Zinc-doped crystals that contain sulfur, calculated change in volume per atom, maximum gap near the Fermi level and distance to the site's neighbours

The table holds change in volume per atom, maximum gap near the Fermi level and distance to the site's neighbours for 10 zinc-doped crystals that contain sulfur. The values come from r2SCAN calculations run in the unnamed code.

| crystal | crystal structure | defect | change in volume (%) | max. gap near the Fermi level (eV) | mean distance to neighbours (Å) |
|---|---|---|---|---|---|
| CdAg2SnSeS3 | Cm | Zn-doped, cell of 32 atoms | −0.419 | 0.468 | 2.394 |
| Cd3Hg2SeS4 | I-4m2 | Zn-doped, cell of 30 atoms | −1.712 | 0.522 | 2.358 |
| TlS | I4/mcm | Zn-doped, cell of 32 atoms | −2.295 | 0.581 | 3.292 |
| Cu2SiS3 | Cmc2_1 | Zn-doped, cell of 36 atoms | 1.111 | 0.623 | 2.338 |
| AlAgHg2S4 | I-42m | Zn-doped, cell of 40 atoms | 0.043 | 0.840 | 2.387 |
| SnS | Pnma | Zn-doped, cell of 32 atoms | 0.207 | 1.254 | 2.267 |
| BaYCuS3 | Cmcm | Zn-doped, cell of 36 atoms | 0.517 | 1.470 | 2.342 |
| CuBS2 | I-42d | Zn-doped, cell of 40 atoms | 0.495 | 1.840 | 2.309 |
| MnS | I-4m2 | Zn-doped, cell of 32 atoms | −0.376 | 2.171 | 2.344 |
| AlAg2BS4 | I-4 | Zn-doped, cell of 40 atoms | 2.526 | 2.531 | 2.292 |

Of all entries, Zn-doped TlS has the largest distance to the site's neighbours, at 3.292 Å, and Zn-doped SnS the smallest, at 2.267 Å. On the whole, as distance to the site's neighbours rises, change in volume per atom falls, with some departures. Zn-doped Cu2SiS3 goes against this: its distance to the site's neighbours is larger than that of Zn-doped SnS (2.338 Å against 2.267 Å), yet its change in volume per atom is larger (1.111 % against 0.207 %). Compare Zn-doped CuBS2 and Zn-doped AlAg2BS4: distance to the site's neighbours 2.309 Å and 2.292 Å, change in volume per atom 0.495 % and 2.526 %. Similar in one, clearly apart in the other.